## Calculated elastic constant C33, maximum zone-centre phonon frequency without LO shift, elastic constant C12 and elastic constant C13 of crystals of space group P4/mmm

The table below lists the calculated elastic constant C33, maximum zone-centre phonon frequency without LO shift, elastic constant C12 and elastic constant C13 of 11 crystals of space group P4/mmm, obtained with PET-OMat-S in UPET.

\begin{tabular}{lrrrr}
\hline
crystal & C33 (GPa) & max. phonon at Γ, no LO shift (cm⁻¹) & C12 (GPa) & C13 (GPa) \\
\hline
K3BaSe2I & 46 & 142 & 10 & 5.4 \\
NiHg2 & 137 & 186 & 29 & 56.9 \\
La2ZnRh & 76 & 129 & 47 & 43.4 \\
CrCuTe2 & 128 & 169 & 59 & 32.1 \\
Sr2MnSnO6 & 275 & 742 & 71 & 69.7 \\
Al9Ni2Pt & 195 & 363 & 80 & 81.0 \\
Ti2AgPt & 189 & 242 & 91 & 104.7 \\
InAuPd2 & 180 & 170 & 104 & 116.2 \\
K2IrMoO6 & 367 & 732 & 109 & 67.2 \\
AlCu2Mo3 & 264 & 346 & 123 & 146.1 \\
PrMnSO2 & 223 & 491 & 125 & 50.2 \\
\hline
\end{tabular}

Of all entries, Sr2MnSnO6 shows the highest maximum zone-centre phonon frequency without LO shift, 742 cm⁻¹, and La2ZnRh the lowest, 129 cm⁻¹. The maximum zone-centre phonon frequency without LO shift and the elastic constant C33 tend to rise together, with a higher maximum zone-centre phonon frequency without LO shift generally accompanied by a higher elastic constant C33. Still, there are departures from the trend, such as K3BaSe2I and La2ZnRh. Here K3BaSe2I has the higher maximum zone-centre phonon frequency without LO shift, at 142 cm⁻¹ against 129 cm⁻¹, while its elastic constant C33 is lower, at 46 GPa against 76 GPa. The mean maximum zone-centre phonon frequency without LO shift is 655 cm⁻¹ among the 3 crystals that contain oxygen and 218 cm⁻¹ among the rest.